## Crystals that contain hafnium: Young's modulus and density

The table lists the Young's modulus and density of 16 crystals that contain hafnium, calculated with SevenNet-l3i5 in SevenNet.

```
crystal             Young's modulus (GPa)  density (g/cm³)
Hf2ZnO5 (Cmcm)                     143.75            7.639
SrZrHfPbO6 (Pm)                    151.18            7.441
ZrHf3Si2Ge2 (Pm)                   144.73            9.545
HfN (rock salt)                    307.20           13.690
Zr2HfSiO8 (Cmmm)                   263.04            6.097
Sr3HfSnO7 (I4mm)                   187.04            6.251
Ba2HfPbO6 (Fm-3m)                  185.52            8.043
HfGeO4 (I4_1/amd)                  230.17            7.376
ZrHfPb2O6 (P4/mmm)                 200.20            8.853
ZrHfN2 (P4/nmm)                    312.90           10.321
Hf4W2C3N3 (Pm)                     181.00           13.909
Zr2HfTiN4 (Pmm2)                   325.76            8.338
ZrHf4O10 (C2/m)                    279.55            9.716
ZrHf3N2 (Imma)                     156.48           11.499
MgHfAs2 (I-42d)                     29.16            5.218
Hf8Al3Ga (P422)                     93.86           10.797
```

The table shows no clear relation between Young's modulus and density.